# Results for crystals that contain oxygen: elastic constant C11, Poisson's ratio and refractive index

The table lists elastic constant C11, Poisson's ratio and refractive index for 10 crystals that contain oxygen. All values were calculated with PBEsol in VASP 6.6.1.

| crystal | C11 (GPa) | Poisson's ratio | long-wavelength refractive index |
|---|---|---|---|
| ScAl3O6 (R3) | 411.44 | 0.2683 | 1.9 |
| ScAlGaInO6 (R3) | 345.18 | 0.3038 | 2.1 |
| RbHf2GaO6 (P4/mmm) | 303.40 | 0.2743 | 2.0 |
| LiGaO2 (R-3m) | 334.22 | 0.2461 | 1.9 |
| TiO2 (P4_2/mnm) | 275.17 | 0.2914 | 2.8 |
| MgO (rock salt) | 300.12 | 0.1868 | 1.8 |
| ScGa2InO6 (P-3m1) | 293.61 | 0.3151 | 2.1 |
| NaInO2 (R-3m) | 221.77 | 0.2532 | 2.0 |
| AlCuO2 (R-3m) | 302.00 | 0.3040 | 2.4 |
| Mg2ZnCdO4 (R-3m) | 271.74 | 0.2952 | 2.1 |

A higher refractive index tends to go with a higher Poisson's ratio. This is a tendency, not a strict rule. Compare TiO2 with ScGa2InO6. The refractive index is 2.8 for TiO2 and 2.1 for ScGa2InO6. The Poisson's ratio is 0.2914 for TiO2 and 0.3151 for ScGa2InO6, so TiO2 has the lower Poisson's ratio despite its higher refractive index. TiO2 and MgO mark the two ends of the refractive index range. The value is 2.8 for TiO2 and 1.8 for MgO.

Not all of these crystals are known to be makeable. The calculations do not settle this, and some exist only on paper.